## Overview of the calculated longitudinal speed of sound and mean nearest-neighbour distance of crystals that contain zinc

The longitudinal speed of sound and mean nearest-neighbour distance of 13 crystals that contain zinc are listed in the table below. All values were calculated with r2SCAN in the unnamed code.

| crystal | structure | longitudinal speed of sound (km/s) | mean nearest-neighbour distance (Å) |
|---|---|---|---|
| ZnTe | rock salt | 3.74 | 2.864 |
| ZnIn2Se4 | I-4 | 3.40 | 2.511 |
| ZnCdO2 | P-4m2 | 5.05 | 2.035 |
| HgZnTe2 | R3m | 3.17 | 2.700 |
| ZnCdO2 | R3m | 4.93 | 2.015 |
| Ac2ZnPb | Heusler | 2.72 | 3.510 |
| Mg4ZnCdO6 | Pm | 7.56 | 2.113 |
| ZnHg4S5 | I-4m2 | 3.50 | 2.502 |
| ZnTe | P6_222 | 3.91 | 2.691 |
| ZnAlInSe4 | I-4 | 3.82 | 2.445 |
| Sc2ZnO4 | spinel | 7.87 | 2.046 |
| ZnAg2SnS4 | I-42m | 4.24 | 2.411 |
| ZnGe2O5 | Cmcm | 7.22 | 1.856 |

Values of the mean nearest-neighbour distance range from 1.856 Å for ZnGe2O5 to 3.510 Å for Ac2ZnPb. Crystals with a higher longitudinal speed of sound tend to have a smaller mean nearest-neighbour distance. An exception to this tendency is provided by Mg4ZnCdO6 and ZnCdO2 (R3m): Mg4ZnCdO6 has the higher longitudinal speed of sound of the two (7.56 km/s against 4.93 km/s), yet its mean nearest-neighbour distance (2.113 Å) is larger than that of ZnCdO2 (R3m) (2.015 Å).